**Calculated values of minimum direct gap and effective electron mass for crystals that contain boron**

Calculations with PBEsol in CP2K were made for 11 crystals that contain boron, and the minimum direct gap and effective electron mass obtained from them are listed below. The atomic positions and cells had been relaxed with PBE before the present calculations were made. The mean atomic mass was derived from the formula of each crystal rather than from the calculations.

```
crystal	structure	mean atomic mass (u)	minimum direct gap (eV)	electron mass (mₑ)
SrLi8MgB4O12	P2/m	15	4.50	0.582
SrCaLi8B4O12	P2/m	16	4.46	0.604
BaSrLi8B4O12	Cmmm	20	3.89	0.633
SrLi8CdB4O12	P2/m	19	3.44	0.718
Al3GaB2N6	P3m1	21	3.43	0.408
Al3Ga2BN6	P3m1	26	2.80	0.284
ScAlB2N4	P-42m	19	2.61	0.540
YAl3B2N6	P3m1	23	2.47	1.480
Sc2Al3BN6	P3m1	22	2.17	0.676
Y2Al3BN6	P3m1	29	1.67	0.246
Al3InB2N6	P3m1	25	1.00	0.486
```

Where the minimum direct gap was larger, the mean atomic mass was mostly lower. One exception was Al3Ga2BN6: its minimum direct gap was larger than that of Sc2Al3BN6 (2.80 eV against 2.17 eV), yet its mean atomic mass, 26 u, was higher than the 22 u of Sc2Al3BN6.